Work function and density of states near the Fermi level across films with (0001) faces that contain silicon

This section reports the work function and density of states near the Fermi level of 9 films with (0001) faces that contain silicon. The values were computed at the r2SCAN level using VASP. Structural relaxation preceded these calculations and was done with PBEsol.

```
crystal        crystal structure                    film  work function (eV)  DOS within 0.2 eV of the Fermi level (states/eV per atom)
NbMoSi4(0001)                  –  9 Å, Mo at the surface                4.40                                                       0.57
AlMoSi(0001)              P3_212                  11.0 Å                4.10                                                       0.58
VWSi4(0001)                    –   8 Å, W at the surface                4.37                                                       0.49
VSi2(0001)                P6_422                   4.2 Å                4.33                                                       0.73
TaSi2(0001)               P6_422                   6.6 Å                4.20                                                       0.77
TiNbSi4(0001)                  –  9 Å, Ti at the surface                3.86                                                       0.68
TaNbSi4(0001)                  –  9 Å, Ta at the surface                4.14                                                       0.71
NbSi2(0001)               P6_422                   8.8 Å                3.98                                                       0.71
NbVSi4(0001)                   –   9 Å, V at the surface                4.13                                                       0.64
```

The work function and the density of states near the Fermi level appear to vary independently of each other within this set. The work function ranges from 3.86 eV for TiNbSi4(0001) to 4.40 eV for NbMoSi4(0001).